**Calculated net spin moment per atom and band gap on the k-point mesh for crystals that contain molybdenum**

We calculate the net spin moment per atom and band gap on the k-point mesh of 13 crystals that contain molybdenum with PBE+U, running VASP 6.6.1, and collect the results in this table. Gaps under 0.1 eV are given as zero.

| crystal | structure | net moment per atom (μB) | gap on the k-point mesh (eV) |
|---|---|---|---|
| Eu4LuMo2B7 | Cmmm | 2.0 | 0.00 |
| EuMoB2 | Imma | 1.7 | 0.00 |
| CsGdMo2O8 | Pccm | 0.6 | 3.82 |
| Sr5Co2MoO10 | I4/mmm | 0.4 | 0.00 |
| VCrMoO7 | P-1 | 0.3 | 2.53 |
| LiVMo2O8 | C2/c | 0.2 | 1.64 |
| Sr4CrMo2O12 | P1 | 0.1 | 1.35 |
| VCo2MoO8 | C2/m | 0.1 | 0.94 |
| Ba2GdMoO6 | P-1 | 0.0 | 1.28 |
| GdMoC3 | Pmmn | 0.0 | 0.00 |
| FeCuMo2O8 | C2/c | 0.0 | 0.51 |
| KMnMo2O8 | C2/m | 0.0 | 1.51 |
| CrAgMo2O8 | C2/c | 0.0 | 1.45 |

In these data, the band gap on the k-point mesh does not follow the net spin moment per atom in any clear way. For the 10 crystals that contain oxygen, the net spin moment per atom averages 0.2 μB, compared with 1.2 μB for the rest.